We report here the density of states near the Fermi level and volume per atom of 9 crystals of two elements, as calculated at the LDA level in GPAW 26.7.0. It should be borne in mind that the mean atomic mass is determined by the formula and not by the calculations.

```
crystal             mean atomic mass (u)  DOS within 0.2 eV of the Fermi level (states/eV per atom)  volume per atom (Å³)
Pt2Mo (Immm)                         162                                                        0.6                14.538
CoO (rock salt)                       37                                                        1.9                 8.515
CuO (wurtzite)                        40                                                        1.1                10.633
Al2Re (P6_3/mmc)                      80                                                        0.3                15.810
Ga3Rh (Cu3Au type)                    78                                                        0.6                14.367
LiMg2 (P-62m)                         19                                                        0.4                20.352
CuRu (WC type)                        82                                                        1.2                12.306
LuPt3 (Cu3Au type)                   190                                                        0.7                15.909
AlAg3 (Fm-3m)                         88                                                        0.3                15.737
```

Broadly speaking, the density of states near the Fermi level and the volume per atom move in opposite directions: where the former is higher, the latter is usually smaller. The comparison of LuPt3 with AlAg3 runs counter to this trend. Although LuPt3 has the higher density of states near the Fermi level of the two (0.7 states/eV per atom against 0.3 states/eV per atom), its volume per atom is larger (15.909 Å³ against 15.737 Å³). LiMg2 shows the largest volume per atom (20.352 Å³) and CoO the smallest (8.515 Å³).